The table lists the mean nearest-neighbour distance and density of 9 crystals of space group Cm, which we calculate with PBEsol in GPAW.

\begin{tabular}{lrr}
\hline
crystal & mean nearest-neighbour distance (Å) & density (g/cm³) \\
\hline
Sr3Zr3Co2Ni2 & 2.5768 & 5.59 \\
Si5Ge3Sn2 & 2.4241 & 4.24 \\
Zn2BeHg3Te6 & 2.6138 & 6.95 \\
CrMoN3F3 & 1.7604 & 3.61 \\
VWSi3Ge & 2.5841 & 8.06 \\
Ge3SnSe4 & 2.6960 & 5.93 \\
Si4GeSn7C4 & 2.2036 & 6.05 \\
TaNb3VN5 & 2.1508 & 9.44 \\
Ge9Sn2C & 2.3103 & 5.61 \\
\hline
\end{tabular}

TaNb3VN5 has the highest density in the table (9.44 g/cm³), and CrMoN3F3 has the lowest density (3.61 g/cm³). No consistent trend links the mean nearest-neighbour distance to the density among the crystals listed. Sr3Zr3Co2Ni2 and VWSi3Ge have nearly the same mean nearest-neighbour distance (2.5768 Å and 2.5841 Å), but their density differs clearly (5.59 g/cm³ against 8.06 g/cm³).